The table below lists the substitution energy and density of states near the Fermi level of 12 silicon-doped crystals. All values were calculated with PBEsol in GPAW.

```
crystal    crystal structure                                                               defect  substitution energy (eV)  DOS within 0.4 eV of the Fermi level (states/eV per atom)
Nb3Ga                  Pm-3n                                           Si-doped, cell of 32 atoms                     -0.81                                                       1.20
AlFe3                  Fm-3m                                           Si-doped, cell of 32 atoms                     -0.74                                                       0.96
Cr3Ga                  Pm-3n                                           Si-doped, cell of 32 atoms                     -1.30                                                       0.65
TiAlCu6                 Pmm2                                           Si-doped, cell of 32 atoms                      0.65                                                       0.47
Al3CoNiRu               P3m1                                           Si-doped, cell of 36 atoms                      0.05                                                       0.47
BaAl4                 I4/mmm  Si-doped, −1.5% biaxial strain in the (001) plane, cell of 25 atoms                     -0.09                                                       0.35
Al2CuRu               P4/mmm                                           Si-doped, cell of 32 atoms                      0.18                                                       0.30
Al5Mo                   R-3c                                           Si-doped, cell of 48 atoms                      0.46                                                       0.29
PdGe                    Pnma                                           Si-doped, cell of 32 atoms                     -0.17                                                       0.28
LiGaAg2              Heusler                                           Si-doped, cell of 32 atoms                      0.46                                                       0.26
CaGaGe              P6_3/mmc                                           Si-doped, cell of 36 atoms                      0.28                                                       0.20
GaInSbAs                P3m1                                           Si-doped, cell of 36 atoms                      1.14                                                       0.18
```

Among the crystals in the table, Si-doped Nb3Ga has the highest density of states near the Fermi level, at 1.20 states/eV per atom, and Si-doped GaInSbAs has the lowest density of states near the Fermi level, at 0.18 states/eV per atom. The substitution energy and the density of states near the Fermi level vary largely in opposite directions: a higher substitution energy usually coincides with a lower density of states near the Fermi level. One deviation concerns Si-doped TiAlCu6 and Si-doped PdGe. The substitution energy is higher for Si-doped TiAlCu6, at 0.65 eV against -0.17 eV, but the density of states near the Fermi level of Si-doped TiAlCu6, 0.47 states/eV per atom, is higher than that of Si-doped PdGe, 0.28 states/eV per atom.

The defect energies apply to neutral defects and are referenced to atoms exchanged with the pure elements.